Listed below are the change in volume per atom and distance to the site's neighbours of 12 antimony-doped crystals, as calculated with r2SCAN+rVV10 in the unnamed plane-wave code.

| crystal | crystal structure | defect | change in volume (%) | mean distance to neighbours (Å) |
|---|---|---|---|---|
| SnPb5Te4S2 | Pm | Sb-doped, cell of 24 atoms | -0.74 | 3.0626 |
| ZrMoSe4 | P-6m2 | Sb-doped, cell of 24 atoms | 0.46 | 3.0330 |
| ZnCd2Te3 | Imm2 | Sb-doped, cell of 30 atoms | 1.72 | 3.0211 |
| FeGe2 | I4/mcm | Sb-doped, cell of 24 atoms | 3.14 | 2.9640 |
| GeTe | R3m | Sb-doped, cell of 32 atoms | -0.77 | 2.9348 |
| ZnS | P6_3mc | Sb-doped, cell of 36 atoms | 3.05 | 2.7529 |
| VWTe2Se2 | P-6m2 | Sb-doped, cell of 24 atoms | 0.18 | 2.7468 |
| Al4CdP4Se | R3m | Sb-doped, cell of 40 atoms | 0.87 | 2.6867 |
| NbWSe3S | Pmm2 | Sb-doped, cell of 24 atoms | 3.21 | 2.6467 |
| AlNi | CsCl type | Sb-doped, cell of 32 atoms | 2.03 | 2.5373 |
| Al4C3 | R-3m | Sb-doped, cell of 63 atoms | 3.94 | 2.4392 |
| SnPb3O4 | I4mm | Sb-doped, cell of 32 atoms | -2.09 | 2.0714 |

There is no clear connection between the change in volume per atom and the distance to the site's neighbours of these crystals. Averaged over the 4 crystals that contain tellurium, the change in volume per atom is 0.10 %. For the remaining crystals the mean is 1.83 %.